### Crystals that contain arsenic, with calculated minimum direct gaps

This table holds calculated minimum direct gaps for 8 crystals that contain arsenic. The method was r2SCAN0, and the program VASP. Structural relaxation had been carried out earlier with PBE, not with the method of these calculations. The mean atomic mass requires no calculation of the kind described here. It is fixed by the formula.

| crystal | structure | mean atomic mass (u) | minimum direct gap (eV) |
|---|---|---|---|
| Li3ScMo2As2O14 | P-1 | 29 | 5.456 |
| GaBAs2 | R3m | 58 | 1.702 |
| Li3GaMo2As2O14 | P-1 | 30 | 5.424 |
| Li3InMo2As2O14 | P-1 | 32 | 5.466 |
| VBi2AsO8 | I-4 | 56 | 4.600 |
| Li3AlMo2As2O14 | P-1 | 28 | 5.399 |
| In4AsP3 | Amm2 | 78 | 1.810 |
| GaInAs2 | P3m1 | 84 | 0.976 |

A larger minimum direct gap mostly goes together with a lower mean atomic mass in this table. Against the tendency, Li3InMo2As2O14 shows a larger minimum direct gap than Li3AlMo2As2O14 (5.466 eV against 5.399 eV) together with a higher mean atomic mass (32 u against 28 u). Along Li3AlMo2As2O14 5.399 eV, Li3GaMo2As2O14 5.424 eV, Li3InMo2As2O14 5.466 eV, where a single element moves down its group, the minimum direct gap increases from each member to the next.